Point defects in crystals that contain barium compared by change in volume per atom and distance to the site's neighbours

Below are the change in volume per atom and distance to the site's neighbours of 11 point defects in crystals that contain barium. Each value was computed with PET-OMat-S in UPET.

| crystal | crystal structure | defect | change in volume (%) | mean distance to neighbours (Å) |
|---|---|---|---|---|
| Ba2SrTi3O9 | P4mm | 11.1% Cl | 12.33 | 2.7408 |
| Ba2NaLiH6 | Fm-3m | Pb-doped, cell of 40 atoms | 3.71 | 2.2876 |
| Ba2IrO4 | I4/mmm | In-doped, cell of 35 atoms | 2.14 | 2.1727 |
| BaSrTi2O6 | Cm | Sc-doped, cell of 30 atoms | 1.62 | 2.1057 |
| Ba2MgReO6 | Fm-3m | 8.33% N | 0.66 | 2.0236 |
| Ba2ZrTiO6 | P4mm | N-doped, cell of 40 atoms | 0.31 | 1.8166 |
| BaSrLi2H6 | P4/mmm | 8.33% O | 0.22 | 1.8363 |
| Ba2YInTe5 | Cmc2_1 | Sb-doped, cell of 36 atoms | 0.01 | 3.0686 |
| BaTiSe3 | P3m1 | 11.1% As | -0.21 | 3.0666 |
| Ba2TiRuO6 | P4/mmm | 16.7% N | -0.51 | 1.9509 |
| BaSrF4 | R-3m | Ca-doped, cell of 24 atoms | -1.85 | 2.5009 |

Sorted by distance to the site's neighbours, the crystals show no systematic order in change in volume per atom.